# Ionisation energy and electron affinity in films that contain arsenic

CP2K calculations with PBE provided the ionisation energy and electron affinity of the 11 films that contain arsenic in the table. The crystal structures were relaxed beforehand with PBEsol, a different method from the one used for these values.

```
crystal            crystal structure                     film  ionisation energy (eV)  electron affinity (eV)
CdAs2O6(11-20)                 P-31m                    7.3 Å                   7.610                   6.059
Al3As2P(010)                      Cc                    6.0 Å                   5.439                   5.258
Al2GaAs2P(100)                  Imm2                    7.9 Å                   5.323                   4.215
GaIn3As2P2(010)                   Cm                   10.4 Å                   5.089                   4.137
Al4GaSbAs4(11-20)                R3m                    6.1 Å                   4.975                   4.876
Ga2InAs2P(100)                 I-4m2                    6.1 Å                   4.907                   4.815
AlGa2In2As5(100)                Imm2                    6.2 Å                   4.759                   4.652
Ga2SbAs(11-20)                   R3m                    6.3 Å                   4.725                   4.700
Al4GaAs5(100)                    I-4                    4.5 Å                   4.644                   4.574
In3SbAs2(110)                      –  13 Å, Sb at the surface                   4.434                   4.093
Ca4SbAsO(100)                   I4mm                    4.6 Å                   2.708                   1.547
```

The ionisation energy ranges from 2.708 eV for Ca4SbAsO(100) to 7.610 eV for CdAs2O6(11-20). Where the ionisation energy is higher, the electron affinity is mostly larger too. Although GaIn3As2P2(010) has a higher ionisation energy than Ga2SbAs(11-20) (5.089 eV and 4.725 eV), its electron affinity of 4.137 eV is smaller than the 4.700 eV of Ga2SbAs(11-20). Averaged over the 4 crystals that contain antimony, the ionisation energy is 4.210 eV. Over the other crystals it is 5.396 eV.